Calculations with LDA in GPAW were carried out for 8 crystals that contain nitrogen, and the resulting band gaps are tabulated below. The geometries were taken from an earlier relaxation carried out with PBEsol. Unlike the other columns, the mean atomic mass is obtained from the formula alone and was not calculated.

```
crystal         mean atomic mass (u)  band gap (eV)
AlGa4BN6 (Cm)                  33.39           2.61
YAlN2 (P3m1)                   35.98           1.96
Y2AlGa2N5 (Cm)                 41.43           1.74
Hf3Si3N8 (P-6)                 52.27           2.29
NbN (WC type)                  53.46           0.00
Hf2TiN3 (Immm)                 74.48           0.00
ZrHfWN3 (P3m1)                 82.60           0.00
Hf4NbN5 (Immm)                 87.69           0.00
```

As a rule, though not without exceptions, the band gap is smaller for those crystals whose mean atomic mass is higher. An exception to this is found in Hf3Si3N8 and YAlN2. The mean atomic mass of Hf3Si3N8 is higher (52.27 u against 35.98 u), yet its band gap is larger, at 2.29 eV compared with 1.96 eV. The table may be divided into the 3 crystals that contain aluminium and the others. The mean band gap is 2.10 eV in the first group and 0.46 eV in the second.

Calculations of this kind do not show whether all of these crystals can be made, and some of them exist only on paper.